## Volume per atom, density and maximum atomic spin moment of crystals that contain tantalum

We calculated the volume per atom, density and maximum atomic spin moment of 8 crystals that contain tantalum. The method was r2SCAN. The calculations ran in VASP.

| crystal | volume per atom (Å³) | density (g/cm³) | max. spin moment of an atom (μB) |
|---|---|---|---|
| TaNbV2O8 (C222) | 12.18 | 5.72 | 1.848 |
| TiTaNb2O8 (Pmmm) | 11.56 | 6.50 | 0.473 |
| Ti2Ta2Cu5Ag (P4mm) | 14.56 | 10.07 | 0.356 |
| TaCr2CN2 (Amm2) | 9.12 | 9.86 | 0.641 |
| TaFe2W (Heusler) | 13.98 | 14.15 | 1.903 |
| Ta2NiO6 (P4_2/mnm) | 11.32 | 8.42 | 1.677 |
| TiTaO4 (P-42_1m) | 11.35 | 7.14 | 0.795 |
| Ta2CuO6 (Cmmm) | 11.54 | 8.34 | 0.688 |

For these crystals, knowing the maximum atomic spin moment does not help to guess the density. 3 crystals in the table contain titanium. Their mean maximum atomic spin moment is 0.541 μB. The mean for the others is 1.351 μB. No crystal in the table has a maximum atomic spin moment above that of TaFe2W, which is 1.903 μB. No crystal has one below that of Ti2Ta2Cu5Ag, which is 0.356 μB.